**Calculated formation energy and Young's modulus of crystals that contain nickel**

The following table contains calculated values of the formation energy and Young's modulus for 9 crystals that contain nickel. The calculations were carried out in SevenNet 0.13.0 with SevenNet-0.

```
crystal,structure,formation energy (eV/atom),Young's modulus (GPa)
Ni3Sn2Bi2,Cm,-0.1280,50.9
CoNiRuSi6,I4mm,-0.4333,39.9
CoNi2Ge6,P-3m1,-0.2106,51.3
FeNi2Pt,Pmm2,-0.0608,135.0
Co3Ni5Ru2,P-6m2,0.1003,148.2
InNi2AgBi,P3m1,0.0167,54.1
CoNi2Rh3,R32,0.0736,186.2
Al4CoNiPt2,Pm,-0.7618,80.3
Fe2NiRu,R-3m,0.0568,117.7
```

A higher formation energy tends to go with a higher Young's modulus in this table. Ni3Sn2Bi2 and Al4CoNiPt2 run against this tendency. Although Ni3Sn2Bi2 has the higher formation energy (-0.1280 eV/atom, compared with -0.7618 eV/atom for Al4CoNiPt2), its Young's modulus of 50.9 GPa is lower than the 80.3 GPa of Al4CoNiPt2. The Young's modulus ranges from 39.9 GPa for CoNiRuSi6 to 186.2 GPa for CoNi2Rh3.